This entry collects 12 crystals that contain oxygen. For each one I list the density of states near the Fermi level, volume per atom, band gap and density, calculated in VASP at the PBE level.

| crystal | DOS within 0.2 eV of the Fermi level (states/eV per atom) | volume per atom (Å³) | band gap (eV) | density (g/cm³) |
|---|---|---|---|---|
| MnFeAs2O6 (R3m) | 0.2 | 13.131 | 0.000 | 4.5 |
| SrCuO2 (P4/mmm) | 0.2 | 13.661 | 0.000 | 5.6 |
| CdO (rock salt) | 0.0 | 13.676 | 0.000 | 7.8 |
| Al2FeRuO6 (C2/m) | 0.6 | 12.110 | 0.000 | 4.2 |
| CuGeO2 (P4/nmm) | 0.3 | 14.669 | 0.000 | 4.8 |
| La2TiVO6 (P4/mmm) | 0.5 | 12.175 | 0.000 | 6.4 |
| ZnCdCu2O4 (P4/mmm) | 0.5 | 10.955 | 0.000 | 7.0 |
| Nb4BPO2 (P-3m1) | 0.5 | 12.798 | 0.000 | 7.2 |
| HfNbO4 (P4/mmm) | 0.8 | 10.650 | 0.000 | 8.7 |
| Nb2CO (R-3m) | 0.3 | 11.569 | 0.000 | 7.7 |
| TiTaO4 (Cmmm) | 0.5 | 11.460 | 0.000 | 7.1 |
| TiO (C2/m) | 0.4 | 10.864 | 0.000 | 4.9 |

CuGeO2 has the largest volume per atom in the table (14.669 Å³), and HfNbO4 has the smallest volume per atom (10.650 Å³). On the whole the density of states near the Fermi level falls as the volume per atom rises, with some exceptions. Al2FeRuO6 and TiO do not fit the trend: volume per atom 12.110 Å³ against 10.864 Å³, yet density of states near the Fermi level 0.6 states/eV per atom against 0.4 states/eV per atom, so the density of states near the Fermi level of Al2FeRuO6 is higher.